Zirconium-doped crystals that contain indium, computed substitution energy and change in volume per atom

For 14 zirconium-doped crystals that contain indium, substitution energy and change in volume per atom were calculated with r2SCAN, using the unnamed code. The results are tabulated below.

```
crystal     crystal structure                                                                defect  substitution energy (eV)  change in volume (%)
Sc6InCd                 P-6m2                                            Zr-doped, cell of 24 atoms                     0.225                 -0.27
Sc4InN3              P6_3/mmc                                            Zr-doped, cell of 48 atoms                     0.454                  0.14
Hf3InN4                 Pm-3m                                            Zr-doped, cell of 64 atoms                    -0.236                  0.15
Hf2InN               P6_3/mmc                                            Zr-doped, cell of 32 atoms                    -0.203                  0.28
ScInN2                   R-3m  Zr-doped, +1.6% biaxial strain in the (0001) plane, cell of 28 atoms                    -3.317                  0.28
InAlN2                  I-42d                                            Zr-doped, cell of 32 atoms                    -1.944                  0.92
AlGaIn2O6               P-6m2                                            Zr-doped, cell of 30 atoms                    -3.390                  0.94
In5AgSe4S4              P-42m                                            Zr-doped, cell of 28 atoms                    -1.079                  1.04
GaIn3O6                    R3                                            Zr-doped, cell of 40 atoms                    -4.024                  1.09
In2Si2O7                 C2/m                                            Zr-doped, cell of 44 atoms                    -3.306                  1.13
Ti2In5                 P4/mbm                                            Zr-doped, cell of 28 atoms                    -0.375                  1.37
Sc3Zn2InO8                 Cm                                            Zr-doped, cell of 28 atoms                     1.698                  1.39
Ti2InN               P6_3/mmc                                            Zr-doped, cell of 32 atoms                     0.257                  1.52
ScGaInSb3                I4mm                                            Zr-doped, cell of 30 atoms                    -0.735                  1.57
```

Zr-doped Sc3Zn2InO8 has the highest substitution energy, 1.698 eV. Zr-doped GaIn3O6 has the lowest, -4.024 eV. In this set, substitution energy does not follow change in volume per atom in any clear way. Averaged over the 3 crystals that contain gallium, substitution energy is -2.716 eV. Over the remaining crystals it is -0.711 eV.

Neutral defects only. Each energy assumes atoms are exchanged with the pure elements.